Computed Debye temperature and estimated Vickers hardness, crystals of space group R3m

The table below lists the Debye temperature and estimated Vickers hardness of 11 crystals of space group R3m, which we calculate with PET-OMat-S in UPET 0.3.1.

| crystal | elastic Debye temperature (K) | estimated Vickers hardness (GPa) |
|---|---|---|
| Al2In5Sb2P5 | 275.45 | 4.2 |
| Ge7Sn3 | 249.36 | 4.1 |
| Ga3In4AsP6 | 316.47 | 5.2 |
| In7AsP6 | 279.55 | 4.5 |
| Si8GeC | 565.60 | 8.6 |
| In2SbP | 212.62 | 3.1 |
| AlGa3InAs5 | 300.82 | 5.2 |
| AlGa4P4N | 430.16 | 7.1 |
| In7As3P4 | 264.94 | 4.4 |
| Al3In2Sb4P | 239.46 | 3.5 |
| GaIn3Sb4 | 186.95 | 2.7 |

The Debye temperature ranges from 186.95 K for GaIn3Sb4 to 565.60 K for Si8GeC. Most crystals that have a higher Debye temperature also show a higher estimated Vickers hardness. One departure is seen for Al2In5Sb2P5, whose Debye temperature of 275.45 K is higher than the 264.94 K of In7As3P4, while its estimated Vickers hardness of 4.2 GPa is lower than the 4.4 GPa of In7As3P4.